The table covers 9 crystals that contain aluminium. For each one it lists the Debye temperature, bulk modulus and density, as calculated in UPET with PET-OMAD-S.

```
crystal              elastic Debye temperature (K)  bulk modulus (GPa)  density (g/cm³)
Al4SbAs2P (Pm)                               352.1                65.5              3.6
Sc2AlGaN4 (P3m1)                             556.8               158.1              4.0
YSc2AlN4 (Pm)                                499.1               145.4              4.1
Al4GaInAs4P2 (Pmm2)                          349.0                68.6              4.0
Al2In3BN6 (P31m)                             534.9               169.0              5.7
V2AlGaO8 (P-1)                               670.1               157.3              4.8
ScAl2InN4 (R3m)                              747.7               220.2              5.6
Y2AlInN4 (P2/m)                              526.8               180.1              6.3
AlAs (NiAs type)                             311.5                83.2              4.7
```

Of all the crystals listed, ScAl2InN4 has the highest Debye temperature (747.7 K) and AlAs the lowest (311.5 K). A higher bulk modulus usually goes with a higher Debye temperature in this table. This is a tendency, and it has exceptions. A counterexample is Y2AlInN4, which has a higher bulk modulus than V2AlGaO8 (180.1 GPa against 157.3 GPa) and still a Debye temperature that is lower (526.8 K against 670.1 K). It helps to group the crystals. Those that contain arsenic, 3 in all, have a mean Debye temperature of 337.5 K, while the others come to 589.2 K.